Table of mean nearest-neighbour distance and density, calculated with PET-MAD-S 1.6 in UPET, covering 12 crystals that contain copper. The column of mean atomic mass was worked out from the formulae, not calculated.

| crystal | structure | mean nearest-neighbour distance (Å) | mean atomic mass (u) | density (g/cm³) |
|---|---|---|---|---|
| In3Cu | Cu3Au type | 3.12 | 102.00 | 7.92 |
| Cu3Au | Pmm2 | 2.58 | 96.90 | 12.19 |
| LiCuIBr | R3m | 2.54 | 69.32 | 4.37 |
| Cu5Ge2 | R-3m | 2.44 | 66.14 | 8.20 |
| Cu6TeSe5 | P3m1 | 2.40 | 75.31 | 6.11 |
| ZnCu2SnSe2S2 | P-4 | 2.36 | 66.66 | 5.16 |
| TiCu4S4 | I-42m | 2.31 | 47.81 | 4.61 |
| ZnCuS2 | P3m1 | 2.28 | 48.26 | 4.34 |
| KNbCuN2 | P-4m2 | 2.22 | 44.71 | 4.34 |
| RbGaCuN2 | P-4m2 | 2.21 | 49.35 | 4.69 |
| CuCl | I4_1/amd | 2.13 | 49.50 | 3.95 |
| CsCuO2 | Cmcm | 2.10 | 57.11 | 4.36 |

In3Cu has the largest mean nearest-neighbour distance, at 3.12 Å. CsCuO2 has the smallest, at 2.10 Å. Where the mean nearest-neighbour distance is larger, the density tends to be higher as well. Compare LiCuIBr with ZnCu2SnSe2S2: LiCuIBr has the larger mean nearest-neighbour distance (2.54 Å against 2.36 Å) but the lower density (4.37 g/cm³ against 5.16 g/cm³). Matching mean nearest-neighbour distance does not mean matching density here. Cu3Au (2.58 Å) has a density of 12.19 g/cm³, LiCuIBr (2.54 Å) one of 4.37 g/cm³.